**Tabulated formation energy and volume per atom of crystals of three elements**

Calculations with PBEsol in VASP 6.6.1 provided the formation energy and volume per atom of 9 crystals of three elements, which are listed in the table below. The mean atomic mass in the table is not a calculated result but follows directly from the chemical formula.

| crystal | formation energy (eV/atom) | mean atomic mass (u) | volume per atom (Å³) |
|---|---|---|---|
| CaLaBi (Cmm2) | -0.735 | 129.3 | 32.6 |
| GaInSe2 (I4/mcm) | -0.467 | 85.6 | 24.5 |
| Ag3PtSn4 (P2/m) | -0.157 | 124.2 | 21.8 |
| InAgS2 (P6_3/mmc) | -0.347 | 71.7 | 19.5 |
| Lu2Ga8Co (P4/mmm) | -0.505 | 87.9 | 16.7 |
| NiCu2Sn (Amm2) | -0.096 | 76.1 | 13.3 |
| YFeNi4 (P-6m2) | -0.238 | 63.3 | 13.3 |
| LiTiRh2 (Heusler) | -0.609 | 65.2 | 13.1 |
| Zr2TiN3 (P2/m) | -1.909 | 45.4 | 11.1 |

A crystal with a larger volume per atom usually also has a higher mean atomic mass, with some exceptions. The comparison of GaInSe2 with Ag3PtSn4 departs from the trend: the volume per atom is 24.5 Å³ for GaInSe2 and 21.8 Å³ for Ag3PtSn4, but the mean atomic mass is 85.6 u and 124.2 u, so GaInSe2 has the lower value. The largest volume per atom in the table belongs to CaLaBi (32.6 Å³), the smallest to Zr2TiN3 (11.1 Å³).